Results for point defects in crystals that contain aluminium: density of states near the Fermi level and change in volume per atom

Collected below are the density of states near the Fermi level and change in volume per atom of 11 point defects in crystals that contain aluminium, obtained from r2SCAN calculations carried out with the unnamed code.

<table>
<tr><th>crystal</th><th>crystal structure</th><th>defect</th><th>DOS within 0.4 eV of the Fermi level (states/eV per atom)</th><th>change in volume (%)</th></tr>
<tr><td>Al5Mo</td><td>R-3c</td><td>Si-doped, cell of 48 atoms</td><td>0.268</td><td>-0.412</td></tr>
<tr><td>ThAl2Au2</td><td>P4/nmm</td><td>Ag-doped, cell of 30 atoms</td><td>0.377</td><td>0.190</td></tr>
<tr><td>Li5Al4</td><td>C2/m</td><td>Pb-doped, cell of 72 atoms</td><td>0.143</td><td>0.905</td></tr>
<tr><td>Al</td><td>I4/mmm</td><td>Mg-doped, cell of 36 atoms</td><td>0.350</td><td>0.929</td></tr>
<tr><td>Ti3Mn8Al</td><td>P3m1</td><td>Hf-doped, cell of 36 atoms</td><td>1.056</td><td>0.995</td></tr>
<tr><td>SrAl2GaSi</td><td>P-3m1</td><td>Sn-doped, cell of 40 atoms</td><td>0.291</td><td>1.060</td></tr>
<tr><td>AlRu</td><td>CsCl type</td><td>6.25% Sb</td><td>0.684</td><td>1.477</td></tr>
<tr><td>LiAlSi</td><td>P4/nmm</td><td>25% Cd</td><td>0.200</td><td>2.619</td></tr>
<tr><td>Al2CuAg</td><td>P-6m2</td><td>25% In</td><td>0.339</td><td>4.343</td></tr>
<tr><td>AlMoB</td><td>Cmcm</td><td>Cl-doped, cell of 30 atoms</td><td>0.248</td><td>5.197</td></tr>
<tr><td>Al2Cu</td><td>I4/mcm</td><td>25% Sb</td><td>0.291</td><td>11.134</td></tr>
</table>

The density of states near the Fermi level gives little indication of the change in volume per atom here.